This table contains 17 scandium vacancies in crystals that contain oxygen. Their defect formation energy, outward shift of the neighbours and maximum shift of a host atom were computed with MACE-MPA-0 in MACE.

| crystal | crystal structure | defect | defect formation energy (eV) | mean outward shift of neighbours (Å) | max. shift of a host atom (Å) |
|---|---|---|---|---|---|
| ScNbO4 | Pmc2_1 | Sc vacancy, cell of 23 atoms | 12.652 | 0.092 | 0.13 |
| ScAlCu2O4 | P-3m1 | Sc vacancy, cell of 31 atoms | 9.472 | 0.126 | 0.13 |
| ScGaIn2O6 | R3 | Sc vacancy, cell of 39 atoms | 11.783 | 0.152 | 0.21 |
| ScAlO3 | R3c | Sc vacancy, cell of 39 atoms | 12.424 | 0.158 | 0.20 |
| ScGaCu2O4 | P-3m1 | Sc vacancy, cell of 31 atoms | 9.605 | 0.162 | 0.16 |
| Sc2ZnO4 | R3m | Sc vacancy (5-fold site), cell of 27 atoms | 11.390 | 0.175 | 0.56 |
| LiScO2 | I4_1/amd | Sc vacancy, cell of 31 atoms | 12.937 | 0.178 | 0.37 |
| ScAl2InO6 | R3 | Sc vacancy, cell of 39 atoms | 12.054 | 0.189 | 0.20 |
| Sc2O3 | Ia-3 | Sc vacancy (site 1 of 2), cell of 39 atoms | 12.109 | 0.207 | 0.25 |
| Sc2GaInO6 | R3 | Sc vacancy (site 1 of 2), cell of 39 atoms | 12.391 | 0.214 | 0.26 |
| Sc2SnPbO6 | R3 | Sc vacancy (site 1 of 2), cell of 29 atoms | 9.149 | 0.241 | 0.49 |
| Sc2SO2 | P6_3/mmc | Sc vacancy, cell of 29 atoms | 8.606 | 0.252 | 0.28 |
| LaYSc2O6 | R3 | Sc vacancy (site 1 of 2), cell of 29 atoms | 9.909 | 0.263 | 1.62 |
| MgSc2O4 | spinel | Sc vacancy, cell of 27 atoms | 12.690 | 0.271 | 0.35 |
| ScAgO2 | P6_3/mmc | Sc vacancy, cell of 31 atoms | 11.973 | 0.282 | 0.28 |
| YScO3 | C2/m | Sc vacancy, cell of 29 atoms | 10.351 | 0.288 | 1.03 |
| Sc2Si2O7 | C2/m | Sc vacancy, cell of 32 atoms | 13.389 | 0.380 | 0.69 |

- Values of outward shift of the neighbours extend from 0.092 Å, calculated for the Sc vacancy in ScNbO4, up to 0.380 Å, calculated for the Sc vacancy in Sc2Si2O7.
- As a rule, crystals whose maximum shift of a host atom is larger also have a larger outward shift of the neighbours.
- An exception is formed by the Sc vacancy in Sc2ZnO4 and the Sc vacancy in Sc2SO2: the Sc vacancy in Sc2ZnO4 has the larger maximum shift of a host atom (0.56 Å against 0.28 Å), yet its outward shift of the neighbours is smaller (0.175 Å against 0.252 Å).
- The 3 crystals that contain aluminium have a mean outward shift of the neighbours of 0.158 Å, against 0.226 Å for the remaining ones.

The defects are neutral, and their energies refer to atoms exchanged with the pure elements.